## Crystals with the fluorite structure: mean nearest-neighbour distance, Fermi velocity and density of states near the Fermi level

The data set contains 10 crystals with the fluorite structure. For each, the mean nearest-neighbour distance, Fermi velocity and density of states near the Fermi level were calculated with rSCAN, using GPAW.

| crystal | mean nearest-neighbour distance (Å) | mean Fermi velocity (×10⁵ m/s) | DOS within 0.2 eV of the Fermi level (states/eV per atom) |
|---|---|---|---|
| PtSn2 | 2.809 | 9.4 | 0.321 |
| IrSn2 | 2.755 | 8.2 | 0.396 |
| IrSi2 | 2.461 | 8.8 | 0.299 |
| LaH2 | 2.452 | 5.4 | 0.303 |
| RuSi2 | 2.444 | 6.1 | 0.701 |
| NiSi2 | 2.334 | 6.7 | 0.272 |
| CoSi2 | 2.305 | 7.9 | 0.323 |
| ZrH2 | 2.073 | 2.7 | 0.444 |
| HfH2 | 2.037 | 2.9 | 0.392 |
| TiH2 | 1.905 | 2.0 | 0.553 |

The mean nearest-neighbour distance ranges from 1.905 Å for TiH2 to 2.809 Å for PtSn2. The Fermi velocity and the mean nearest-neighbour distance broadly increase together: where the Fermi velocity is higher, the mean nearest-neighbour distance is usually larger.

CoSi2 and LaH2 run against the tendency: with a Fermi velocity of 7.9 ×10⁵ m/s against 5.4 ×10⁵ m/s, CoSi2 has the higher Fermi velocity, whereas its mean nearest-neighbour distance, 2.305 Å against 2.452 Å, is smaller. The mean nearest-neighbour distance shows no steady trend down the group in the series TiH2 1.905 Å, ZrH2 2.073 Å, HfH2 2.037 Å.